### Table of density, net spin moment per atom and mean nearest-neighbour distance for crystals of space group R3m

The table lists density, net spin moment per atom and mean nearest-neighbour distance for 8 crystals of space group R3m, calculated at the PBE level with VASP.

<table>
<tr><th>crystal</th><th>density (g/cm³)</th><th>net moment per atom (μB)</th><th>mean nearest-neighbour distance (Å)</th></tr>
<tr><td>Mn2CoAuSb2</td><td>8.823</td><td>1.338</td><td>2.54</td></tr>
<tr><td>CrAgSe2</td><td>6.150</td><td>0.750</td><td>2.55</td></tr>
<tr><td>CdFe3Sn</td><td>8.211</td><td>1.287</td><td>2.57</td></tr>
<tr><td>Mn2NiCuSb2</td><td>7.269</td><td>1.457</td><td>2.57</td></tr>
<tr><td>Mn2NiAuBi2</td><td>10.121</td><td>1.498</td><td>2.66</td></tr>
<tr><td>V4SeS7</td><td>3.885</td><td>0.271</td><td>2.34</td></tr>
<tr><td>Mn2FeCuSb2</td><td>7.450</td><td>1.167</td><td>2.54</td></tr>
<tr><td>FeAuSe2</td><td>7.102</td><td>0.942</td><td>2.42</td></tr>
</table>

The net spin moment per atom tends to follow the mean nearest-neighbour distance: a larger mean nearest-neighbour distance usually comes with a larger net spin moment per atom. Compare CrAgSe2 with Mn2CoAuSb2: the mean nearest-neighbour distance is 2.55 Å against 2.54 Å, while the net spin moment per atom is 0.750 μB against 1.338 μB, so the net spin moment per atom of CrAgSe2 is smaller despite its larger mean nearest-neighbour distance. Mn2CoAuSb2 and CrAgSe2 have nearly the same mean nearest-neighbour distance (2.54 Å and 2.55 Å) but clearly different net spin moments per atom (1.338 μB and 0.750 μB). Mn2NiAuBi2 has the largest mean nearest-neighbour distance in the table (2.66 Å), and V4SeS7 has the smallest mean nearest-neighbour distance (2.34 Å).